**Table of electron affinity, band gap and ionisation energy for films with (100) faces that contain oxygen**

The following values of electron affinity, band gap and ionisation energy for 16 films with (100) faces that contain oxygen are calculated, not measured. The calculations used PBE as implemented in Quantum ESPRESSO.

```
crystal         crystal structure    film  electron affinity (eV)  band gap (eV)  ionisation energy (eV)
Na6PbO5(100)                 I4mm  11.7 Å                    3.46          0.187                    3.65
Sr2RuMoO6(100)               I4/m  11.2 Å                    3.83          0.190                    4.02
Na4ZrCO6(100)                  C2   4.7 Å                    1.71          2.422                    4.13
Sr2HfSnO6(100)               I4/m   8.7 Å                    3.47          2.462                    5.93
ZrO2(100)                P4_2/nmc   7.2 Å                    2.47          3.540                    6.01
TaNbO5(100)                Pmn2_1   5.8 Å                    3.85          2.333                    6.19
ZrGeO4(100)                 I-4m2   5.8 Å                    3.81          2.546                    6.35
ZrHfO4(100)                 I-4m2   6.0 Å                    2.75          3.688                    6.44
KClO3(100)                   Pnma  20.7 Å                    1.15          5.356                    6.51
SiO2(100)                P4_12_12  12.7 Å                    4.53          2.417                    6.94
LaVO4(100)               I4_1/amd   7.5 Å                    3.83          3.134                    6.97
Ga2O3(100)                   C2/m   6.1 Å                    4.97          2.089                    7.06
TiSiO4(100)                  Cmmm  15.7 Å                    6.52          0.949                    7.47
HfO2(100)                P4_2/mnm   4.9 Å                    3.45          4.218                    7.66
HfGeO4(100)                  Cmmm  16.5 Å                    6.80          0.954                    7.76
GeO2(100)                    Pbcn   8.8 Å                    6.66          1.708                    8.37
```

There is a broad tendency for the electron affinity to fall as the band gap rises, with some exceptions. The tendency does not hold for SiO2(100) and Na6PbO5(100). Although SiO2(100) has a larger band gap (2.417 eV, against 0.187 eV for Na6PbO5(100)), its electron affinity of 4.53 eV is larger than the 3.46 eV of Na6PbO5(100). Another exception is Ga2O3(100), whose band gap of 2.089 eV is larger than the 0.190 eV of Sr2RuMoO6(100), while its electron affinity of 4.97 eV is nonetheless larger than that of Sr2RuMoO6(100), which is 3.83 eV. Na4ZrCO6(100) and SiO2(100) have almost the same band gap (2.422 eV and 2.417 eV) but clearly different values of electron affinity (1.71 eV and 4.53 eV).